Computed ionisation energy and band gap for a set of films that contain titanium

This section reports the ionisation energy and band gap of 16 films that contain titanium. The values were calculated with VASP 6.6.1, using HSE06. All structures were relaxed beforehand with PBE, and these geometries were kept for the present calculations.

\begin{tabular}{lrrrr}
\hline
crystal & crystal structure & film & ionisation energy (eV) & band gap (eV) \\
\hline
RbNaTiF6(110) & F-43m & 12.0 Å & 9.978 & 6.5 \\
HfTiO4(100) & I-4m2 & 3.9 Å & 8.320 & 5.3 \\
TiO2(010) & Pnma & 5.7 Å & 8.911 & 5.0 \\
ZrHfTi2O8(100) & I-4m2 & 10.2 Å & 8.076 & 4.5 \\
TiGe2O6(001) & C2 & 5.9 Å & 8.952 & 4.4 \\
Zr2Ti2SO7(100) & – & 8 Å, S at the surface & 8.180 & 4.2 \\
MgTi2O5(010) & Cmcm & 9.8 Å & 8.741 & 4.2 \\
ZrTiO4(100) & P2\_1 & 9.9 Å & 8.252 & 4.1 \\
Zr2Ti2SeO7(100) & – & 8 Å, Se at the surface & 7.791 & 3.8 \\
Rb2TiCl6(111) & Fm-3m & 17.7 Å & 7.660 & 3.5 \\
TiSiO4(100) & Cmmm & 12.6 Å & 8.714 & 2.9 \\
TiHgN2(11-20) & P3m1 & 3.4 Å & 5.084 & 2.7 \\
TiSnO4(100) & Cmmm & 10.0 Å & 8.625 & 2.5 \\
TiSnS4(110) & Imma & 7.6 Å & 6.727 & 1.4 \\
TiC(110) & zinc blende & 11.7 Å & 3.906 & 0.8 \\
TiSiC2(11-20) & P3m1 & 4.8 Å & 4.438 & 0.5 \\
\hline
\end{tabular}

In general, the ionisation energy is higher where the band gap is larger. A counterexample is ZrHfTi2O8(100), whose band gap (4.5 eV) is larger than that of TiSiO4(100) (2.9 eV) but whose ionisation energy (8.076 eV) is lower than the value for TiSiO4(100) (8.714 eV).